### Point defects in crystals that contain selenium: distance to the site's neighbours and maximum gap near the Fermi level

Below are distance to the site's neighbours and maximum gap near the Fermi level of 8 point defects in crystals that contain selenium. None of the values is measured. They were computed in VASP with PBEsol.

```
crystal     crystal structure                      defect  mean distance to neighbours (Å)  max. gap near the Fermi level (eV)
CaSe                rock salt  Te-doped, cell of 32 atoms                           3.0367                                 1.8
Al2Se3                     R3  Sb-doped, cell of 40 atoms                           2.6361                                 1.2
PdSeO4                   C2/c                    16.7% Ag                           2.1333                                 1.1
As2Se2S                     –              16.7% P, sheet                           2.3453                                 0.8
Cd2SeS                   P3m1  Ga-doped, cell of 36 atoms                           2.4327                                 0.6
SrPb3Se2S2               R-3m  Ag-doped, cell of 32 atoms                           2.9239                                 0.6
Sn2SeS3                  Ima2   P-doped, cell of 24 atoms                           2.6043                                 0.4
Pb2TeSe                  R-3m  Bi-doped, cell of 28 atoms                           3.0715                                 0.4
```

No clear trend links the distance to the site's neighbours to the maximum gap near the Fermi level here. By distance to the site's neighbours, Te-doped CaSe and Bi-doped Pb2TeSe are almost equal, at 3.0367 Å and 3.0715 Å. By maximum gap near the Fermi level, they are not, at 1.8 eV and 0.4 eV.